**Calculated minimum direct gap and electron affinity for films that contain selenium**

The values of minimum direct gap and electron affinity below were calculated, not measured. They cover 9 films that contain selenium and were obtained with MS2 in VASP. These calculations start from structures already relaxed with PBE.

| crystal | crystal structure | film | minimum direct gap (eV) | electron affinity (eV) |
|---|---|---|---|---|
| Ge3TeSeS(010) | Cm | 10.0 Å | 0.8 | 4.335 |
| Cd3TeSe2(110) | – | 13 Å, Te at the surface | 1.1 | 4.305 |
| GeSnTeSe(11-20) | R3m | 4.2 Å | 1.2 | 3.951 |
| Cd3Se2S(110) | – | 13 Å, S at the surface | 1.4 | 4.549 |
| CdSe(110) | – | 13 Å, Se at the surface | 1.4 | 4.503 |
| Cd5Se2S3(11-20) | R3m | 6.4 Å | 1.9 | 4.057 |
| Cd2TeSe(11-20) | P3m1 | 6.8 Å | 1.9 | 3.849 |
| BiSeCl(010) | Pnma | 8.3 Å | 2.3 | 3.828 |
| Mg3Se2S(11-20) | P3m1 | 8.3 Å | 3.4 | 3.067 |

Where the electron affinity is larger, the minimum direct gap is usually smaller. Cd3Se2S(110) and Cd3TeSe2(110) go against the tendency. The electron affinity is larger for Cd3Se2S(110), at 4.549 eV against 4.305 eV. Its minimum direct gap is still larger, at 1.4 eV against 1.1 eV. The mean electron affinity is 4.253 eV among the 5 crystals that contain cadmium. It is 3.795 eV among the others. Cd3Se2S(110) has the largest electron affinity in the table, at 4.549 eV. Mg3Se2S(11-20) has the smallest, at 3.067 eV.